Bulk modulus, formation energy, longitudinal speed of sound and mean nearest-neighbour distance of crystals of space group P3m1

We calculate the bulk modulus, formation energy, longitudinal speed of sound and mean nearest-neighbour distance of 6 crystals of space group P3m1 with PET-MAD-S 1.6 in UPET, and the following table reports the results.

| crystal | bulk modulus (GPa) | formation energy (eV/atom) | longitudinal speed of sound (km/s) | mean nearest-neighbour distance (Å) |
|---|---|---|---|---|
| Hg4TeSeS2 | 46.92 | -0.202 | 2.94 | 2.6176 |
| AlGa3Bi2As2 | 52.20 | -0.187 | 3.90 | 2.5389 |
| MoSi2C3 | 210.20 | 0.028 | 9.01 | 1.9033 |
| Ga6Sb3AsP2 | 59.55 | -0.304 | 4.60 | 2.4787 |
| InHgPt | 93.38 | -0.305 | 2.97 | 2.7840 |
| Na2InBr2Cl | 21.79 | -1.575 | 3.20 | 2.9710 |

The longitudinal speed of sound spans a range from 2.94 km/s for Hg4TeSeS2 to 9.01 km/s for MoSi2C3. A higher longitudinal speed of sound tends to go with a smaller mean nearest-neighbour distance in this table. Compare Na2InBr2Cl with Hg4TeSeS2. The longitudinal speed of sound of Na2InBr2Cl is higher (3.20 km/s against 2.94 km/s), while its mean nearest-neighbour distance is larger (2.9710 Å against 2.6176 Å).

Whether every crystal considered here can be made lies beyond what such calculations show. A few exist only on paper.